**Band gap, electron affinity and mean nearest-neighbour distance of films that contain oxygen**

The band gap, electron affinity and mean nearest-neighbour distance given below for 8 films that contain oxygen were obtained from PBE+D3(BJ) calculations performed with SIESTA.

| crystal | crystal structure | film | band gap (eV) | electron affinity (eV) | mean nearest-neighbour distance (Å) |
|---|---|---|---|---|---|
| ZnCdO2(11-20) | R3m | 6.7 Å | 1.1 | 4.60 | 1.9868 |
| MgZnO2(10-10) | R-3m | 3.5 Å | 1.5 | 3.59 | 2.0084 |
| BaBiBrO2(100) | I4mm | 8.1 Å | 1.9 | 2.92 | 2.4853 |
| Ba2LaSbO6(010) | C2/m | 6.1 Å | 2.3 | 1.96 | 2.1898 |
| MgSiO3(10-11) | R-3 | 8.0 Å | 3.2 | 2.11 | 1.7869 |
| Li2O(110) | antifluorite | 11.5 Å | 3.8 | 1.06 | 1.9590 |
| La2O3(0001) | P-3m1 | 5.9 Å | 4.1 | 1.44 | 2.4337 |
| KCaCO3F(11-20) | P-6m2 | 7.6 Å | 4.2 | 1.29 | 1.7851 |

There is a general tendency for the electron affinity to decrease as the band gap increases. MgSiO3(10-11) and Ba2LaSbO6(010) depart from this trend: MgSiO3(10-11) has the larger band gap (3.2 eV against 2.3 eV), yet its electron affinity is larger (2.11 eV against 1.96 eV). KCaCO3F(11-20) shows the largest band gap of all entries, 4.2 eV. At the other end of the range lies ZnCdO2(11-20), with 1.1 eV.